For 7 sheets that contain copper, we calculated the energy above the bulk and density of states near the Fermi level with PBE+D3(BJ) as implemented in the unnamed code.

```
crystal             form  energy above the bulk (J/m²)  DOS within 0.2 eV of the Fermi level (states/eV per atom)
CuBr2           2 layers                          0.29                                                        0.7
Cu2TeS          4 layers                          0.87                                                        0.6
Cu2TeSe         2 layers                          0.62                                                        0.4
CuSnO2          4 layers                          0.39                                                        0.3
ZnCuAsBr        2 layers                          0.33                                                        0.2
CuSn3O4         2 layers                          0.46                                                        0.2
Ca2CuBr2O2  single layer                          0.34                                                        0.1
```

Cu2TeS shows the highest energy above the bulk, 0.87 J/m². At the other end, CuBr2 has the lowest energy above the bulk, 0.29 J/m². The energy above the bulk does not follow the density of states near the Fermi level in any clear way here. The mean energy above the bulk is 0.32 J/m² among the 3 crystals that contain bromine and 0.58 J/m² among the others.